Below are work function and surface energy of 8 films that contain lanthanum. The values come from r2SCAN calculations run in VASP.

```
crystal         crystal structure    film  work function (eV)  surface energy (J/m²)
LaNi2Si(11-20)               R-3m   4.0 Å                 3.6                   1.57
KLaNb2O6(100)               I-42m   8.5 Å                 2.8                   1.32
LaNiBN(100)                P4/nmm   3.7 Å                 2.7                   1.56
LaAu2(10-11)               P6/mmm   5.4 Å                 3.4                   0.81
LaB6(110)                   Pm-3m  11.7 Å                 5.0                   2.89
LaIrGe3(100)                 I4mm   8.8 Å                 4.2                   1.06
Th3LaZn2(110)                Fmm2   7.3 Å                 3.1                   1.14
LaAgSb2(100)               P4/nmm   6.6 Å                 4.2                   0.99
```

Sorting by work function gives no recognisable pattern in surface energy. Of all entries, LaB6(110) shows the largest work function (5.0 eV) and LaNiBN(100) the smallest (2.7 eV).